Here we look at 8 crystals that contain niobium. For each of them the table gives the Fermi velocity and density of states near the Fermi level, calculated with PBEsol in SIESTA 5.4.2. Before these calculations, the structures had been relaxed with another method, r2SCAN.

```
crystal	structure	mean Fermi velocity (×10⁵ m/s)	DOS within 0.2 eV of the Fermi level (states/eV per atom)
NbAg3	Cu3Au type	1.9	2.141
ZrNbAu2	Amm2	2.8	1.092
NbAlRhMo	P4mm	2.8	0.834
TaNbCN	Pmm2	3.7	0.539
NbMoN2	P-3m1	6.1	0.397
NbGaO2	R-3m	5.5	0.369
NbB2	P6/mmm	8.2	0.344
NbGe2	I4/mmm	6.8	0.315
```

The density of states near the Fermi level of NbAg3, 2.141 states/eV per atom, is the highest in the table, while that of NbGe2, 0.315 states/eV per atom, is the lowest. If we compare the Fermi velocity with the density of states near the Fermi level, we see a general tendency for a higher Fermi velocity to come with a lower density of states near the Fermi level. An exception is NbMoN2. Its Fermi velocity (6.1 ×10⁵ m/s) is higher than that of NbGaO2 (5.5 ×10⁵ m/s), while its density of states near the Fermi level (0.397 states/eV per atom) is higher than that of NbGaO2 (0.369 states/eV per atom).